Each of the 12 crystals of space group Immm that contain nitrogen in the table has been treated with PBEsol in VASP, and the mean nearest-neighbour distance and formation energy given there are the results of these calculations.

| crystal | mean nearest-neighbour distance (Å) | formation energy (eV/atom) |
|---|---|---|
| Sn2SN2 | 2.2427 | 0.0664 |
| Y2ScN3 | 2.3315 | −1.9035 |
| Y2Al3N5 | 2.1253 | −1.2688 |
| Sc4AlN5 | 2.1694 | −1.8838 |
| GaIn2N3 | 2.2042 | 0.0857 |
| Zr2Ti3N5 | 2.1386 | −1.9051 |
| Ti2WN3 | 2.1003 | −1.3604 |
| Sc2GaN3 | 2.1690 | −1.3996 |
| YAl4N5 | 2.0318 | −1.2823 |
| Sc5In2N7 | 2.2304 | −1.4137 |
| Sc2InB2N5 | 1.8999 | −0.1643 |
| Sc2Ga2InN5 | 2.1601 | −0.8104 |

Ordering the crystals by formation energy does not bring any clear order into their values of mean nearest-neighbour distance. The mean nearest-neighbour distance ranges from 1.8999 Å for Sc2InB2N5 to 2.3315 Å for Y2ScN3.